This table covers mean nearest-neighbour distance and formation energy for 16 crystals of space group C2/m. The numbers come from calculations. They were run in GPAW 26.7.0 with r2SCAN+D3(BJ).

<table>
<tr><th>crystal</th><th>mean nearest-neighbour distance (Å)</th><th>formation energy (eV/atom)</th></tr>
<tr><td>BiBr</td><td>2.94</td><td>-0.67</td></tr>
<tr><td>InCuI4</td><td>2.87</td><td>-0.66</td></tr>
<tr><td>NbTe2</td><td>2.74</td><td>-0.55</td></tr>
<tr><td>InCuBr4</td><td>2.66</td><td>-0.93</td></tr>
<tr><td>HfTeS</td><td>2.65</td><td>-1.42</td></tr>
<tr><td>Hf3Te2Se2S2</td><td>2.63</td><td>-1.47</td></tr>
<tr><td>NbSnSe4</td><td>2.62</td><td>-0.65</td></tr>
<tr><td>MoTeSe</td><td>2.59</td><td>-0.53</td></tr>
<tr><td>HfSeS</td><td>2.58</td><td>-1.73</td></tr>
<tr><td>ZrHfS4</td><td>2.54</td><td>-1.90</td></tr>
<tr><td>TaPt2Se6</td><td>2.52</td><td>-0.52</td></tr>
<tr><td>CaMg2Cl6</td><td>2.52</td><td>-2.39</td></tr>
<tr><td>InCuCl4</td><td>2.51</td><td>-1.10</td></tr>
<tr><td>As2Se3</td><td>2.48</td><td>-0.12</td></tr>
<tr><td>W2TeS3</td><td>2.45</td><td>-0.76</td></tr>
<tr><td>MoSeS</td><td>2.44</td><td>-0.92</td></tr>
</table>

The top value of the mean nearest-neighbour distance belongs to BiBr: 2.94 Å. The bottom value belongs to MoSeS: 2.44 Å. Compare the mean nearest-neighbour distance with the formation energy. No clear pattern appears.

MoTeSe and HfSeS are close in mean nearest-neighbour distance, with 2.59 Å and 2.58 Å. They differ clearly in formation energy. The values are -0.53 eV/atom and -1.73 eV/atom. One element moves down its group in InCuCl4 2.51 Å, InCuBr4 2.66 Å, InCuI4 2.87 Å. Each step raises the mean nearest-neighbour distance.